For 15 films that contain cadmium, the band gap, work function and surface energy were calculated with PBEsol, using VASP 6.6.1, and are summarised in the table.

```
crystal	crystal structure	film	band gap (eV)	work function (eV)	surface energy (J/m²)
MgSc2V2Cd(100)	Cmmm	3.8 Å	0.00	3.215	1.302
Mg10CdPb(10-10)	P-62m	14.3 Å	0.00	3.474	0.774
YCdPt(110)	I4mm	5.2 Å	0.00	3.545	0.975
LiCd(10-10)	R-3m	4.3 Å	0.00	3.579	0.665
CdPb(11-20)	WC type	6.8 Å	0.00	3.754	0.320
MgCdAg2(110)	Heusler	4.7 Å	0.00	4.036	0.901
Be2Cd3TeS4(100)	I-4m2	5.8 Å	0.00	4.139	0.410
LiCdPtSn(110)	F-43m	9.2 Å	0.00	4.145	0.825
CdCoAs(100)	P4/nmm	8.0 Å	0.00	4.436	0.720
CdAg3(100)	Pnnm	7.5 Å	0.00	4.532	0.982
CrCdSe2(11-20)	R3m	6.2 Å	0.00	4.539	0.420
Cd2TeSe(100)	P4/nmm	6.3 Å	0.00	4.879	0.548
MgZnCdO3(100)	P2_1/m	11.0 Å	0.00	5.021	1.831
CdGeAsP(11-20)	R3m	6.2 Å	0.00	5.103	0.541
LiCdO2(11-20)	R-3m	6.4 Å	0.00	5.673	0.990
```

Of the crystals listed, MgZnCdO3(100) has the highest surface energy, at 1.831 J/m², and CdPb(11-20) the lowest, at 0.320 J/m². A clear connection between the band gap and the surface energy is not apparent in these data. Among the 4 crystals that contain magnesium, the surface energy averages 1.202 J/m², against 0.672 J/m² among the others.